The table below lists the minimum direct gap, electron affinity and ionisation energy of 7 sheets that contain zirconium, calculated with rev-vdW-DF2 in CP2K 2026.2. The relaxation of the structures was carried out with PBE+D3(BJ), before the calculations reported here.

| crystal | form | minimum direct gap (eV) | electron affinity (eV) | ionisation energy (eV) |
|---|---|---|---|---|
| ZrHf3S8 | 2 layers | 1.108 | 5.450 | 6.56 |
| ZrHf2Se2S4 | single layer | 0.928 | 5.288 | 6.12 |
| ZrHfS4 | 2 layers | 1.055 | 5.515 | 6.57 |
| ZrHfSn2S8 | 2 layers | 1.498 | 5.603 | 6.82 |
| ZrHf2Se6 | 2 layers | 0.486 | 5.327 | 5.70 |
| Zr2HfS6 | 2 layers | 1.185 | 5.622 | 6.65 |
| ZrSe3 | single layer | 0.514 | 5.200 | 5.44 |

Of all entries, ZrHfSn2S8 has the largest minimum direct gap (1.498 eV), while ZrHf2Se6 has the smallest (0.486 eV). The minimum direct gap and the ionisation energy broadly follow each other in this table: where one is larger, the other is mostly higher.

Against the tendency, the ionisation energy of ZrHf3S8 is lower than that of ZrHfS4 (6.56 eV against 6.57 eV), even though ZrHf3S8 has the larger minimum direct gap (1.108 eV against 1.055 eV). Averaged over the 3 crystals that contain selenium, the minimum direct gap is 0.643 eV. For the rest it is 1.212 eV.